### Crystals that contain zinc, calculated volume per atom, band gap and density

Each row gives volume per atom, band gap and density for one of 9 crystals that contain zinc. The numbers were calculated with PBEsol+D3(BJ), using GPAW.

```json
[
  {"crystal": "ZnTe", "structure": "zinc blende", "volume per atom (Å³)": 26.808, "band gap (eV)": 1.4, "density (g/cm³)": 5.977},
  {"crystal": "ZnSe", "structure": "zinc blende", "volume per atom (Å³)": 21.692, "band gap (eV)": 1.4, "density (g/cm³)": 5.525},
  {"crystal": "ZnGa2S4", "structure": "P-42m", "volume per atom (Å³)": 19.735, "band gap (eV)": 2.1, "density (g/cm³)": 4.003},
  {"crystal": "Zn2SeS", "structure": "P3m1", "volume per atom (Å³)": 20.132, "band gap (eV)": 1.5, "density (g/cm³)": 4.986},
  {"crystal": "ZnS", "structure": "P6_3mc", "volume per atom (Å³)": 18.677, "band gap (eV)": 2.2, "density (g/cm³)": 4.332},
  {"crystal": "ZnCuS2", "structure": "P-4m2", "volume per atom (Å³)": 17.558, "band gap (eV)": 0.0, "density (g/cm³)": 4.564},
  {"crystal": "Zn4TeSe3", "structure": "P3m1", "volume per atom (Å³)": 22.926, "band gap (eV)": 0.6, "density (g/cm³)": 5.668},
  {"crystal": "Zn2SeS", "structure": "R3m", "volume per atom (Å³)": 20.122, "band gap (eV)": 1.5, "density (g/cm³)": 4.988},
  {"crystal": "ZnCu2GeS4", "structure": "I-42m", "volume per atom (Å³)": 17.778, "band gap (eV)": 0.5, "density (g/cm³)": 4.593}
]
```

Of all entries, ZnTe has the highest density, 5.977 g/cm³. ZnGa2S4 has the lowest one, 4.003 g/cm³. A higher density mostly goes with a larger volume per atom here. Compare ZnCuS2 (density 4.564 g/cm³, volume per atom 17.558 Å³) with ZnGa2S4 (density 4.003 g/cm³, volume per atom 19.735 Å³). Here the crystal with the higher density has the smaller volume per atom. To get density, divide the mean atomic mass by the volume per atom. The mass is in u and the volume in Å³. Multiplying by 1.6605 turns this into g/cm³.